Each row gives one of 10 crystals of space group P3m1. The columns hold the maximum atomic spin moment, density and volume per atom, as calculated with rVV10 in the unnamed plane-wave code. Whether each of these crystals can be made is not shown by the calculations. Some are known only in theory.

<table>
<tr><th>crystal</th><th>max. spin moment of an atom (μB)</th><th>density (g/cm³)</th><th>volume per atom (Å³)</th></tr>
<tr><td>Re3WTe3Se5</td><td>0.40</td><td>9.02</td><td>23.3</td></tr>
<tr><td>PtReW2S8</td><td>0.25</td><td>7.35</td><td>18.9</td></tr>
<tr><td>V3WTe4Se4</td><td>0.89</td><td>6.76</td><td>23.8</td></tr>
<tr><td>V2TeSe2S</td><td>1.15</td><td>5.37</td><td>21.6</td></tr>
<tr><td>TaVSn2TeSeS6</td><td>1.15</td><td>5.19</td><td>23.2</td></tr>
<tr><td>VGe2BiS5</td><td>1.82</td><td>4.80</td><td>21.7</td></tr>
<tr><td>Mn2PI</td><td>3.46</td><td>4.58</td><td>24.3</td></tr>
<tr><td>Mn2PBr</td><td>3.39</td><td>4.10</td><td>22.4</td></tr>
<tr><td>VGe2AsS5</td><td>1.75</td><td>3.97</td><td>20.1</td></tr>
<tr><td>Mn2PCl</td><td>3.41</td><td>3.49</td><td>21.0</td></tr>
</table>

Sorting by maximum atomic spin moment roughly sorts by density in the opposite direction. The match is not exact. Mn2PI and VGe2AsS5 do not fit the tendency. The maximum atomic spin moment is 3.46 μB for Mn2PI and 1.75 μB for VGe2AsS5. The density is 4.58 g/cm³ for Mn2PI and 3.97 g/cm³ for VGe2AsS5, so the density of Mn2PI is higher.